Calculations with PBEsol, performed in Quantum ESPRESSO, provide the maximum atomic spin moment, distance to the site's neighbours and maximum gap near the Fermi level of the 13 nitrogen-doped crystals gathered in the following table.

```
crystal    crystal structure                     defect  max. spin moment of an atom (μB)  mean distance to neighbours (Å)  max. gap near the Fermi level (eV)
Mg5ZnO6                 C2/m  N-doped, cell of 24 atoms                             0.441                           2.1150                                 2.8
ZnO                 P4_2/mnm  N-doped, cell of 32 atoms                             0.286                           1.9279                                 0.6
YTaO4                   P2_1  N-doped, cell of 24 atoms                             0.504                           2.3350                                 2.2
InCuO2                  R-3m  N-doped, cell of 28 atoms                             0.162                           1.7865                                 0.6
NaO                    P-62m  N-doped, cell of 36 atoms                             0.328                           1.4108                                 0.8
ScZnGaO4                 R3m  N-doped, cell of 28 atoms                             0.473                           2.1134                                 1.9
YClO                  P4/nmm  N-doped, cell of 24 atoms                             0.610                           2.2665                                 3.8
HfO2                  P2_1/c  N-doped, cell of 24 atoms                             0.503                           2.2046                                 3.3
HfTiO4               P-42_1m  N-doped, cell of 24 atoms                             0.482                           2.0706                                 1.9
BaO                rock salt  N-doped, cell of 32 atoms                             0.716                           2.7843                                 1.2
K2O             antifluorite  N-doped, cell of 24 atoms                             0.841                           2.8082                                 1.1
TiO2                P4_2/mnm  N-doped, cell of 24 atoms                             0.513                           1.9888                                 1.2
ZrHfTi2O8                 Pm  N-doped, cell of 24 atoms                             0.546                           1.9625                                 1.9
```

On the whole, the maximum atomic spin moment is larger where the distance to the site's neighbours is larger, although the trend is not strict. Among the departures from this tendency is N-doped Mg5ZnO6. Its distance to the site's neighbours of 2.1150 Å exceeds the 1.9625 Å of N-doped ZrHfTi2O8, whereas its maximum atomic spin moment (0.441 μB) is smaller than the 0.546 μB found for N-doped ZrHfTi2O8.

The comparison of N-doped ScZnGaO4 with N-doped TiO2 gives a further case of this kind. With a distance to the site's neighbours of 2.1134 Å, N-doped ScZnGaO4 lies above N-doped TiO2 at 1.9888 Å, and still its maximum atomic spin moment (0.473 μB) is smaller than that of N-doped TiO2 (0.513 μB). In terms of distance to the site's neighbours, the table spans from N-doped NaO, at 1.4108 Å, up to N-doped K2O, at 2.8082 Å.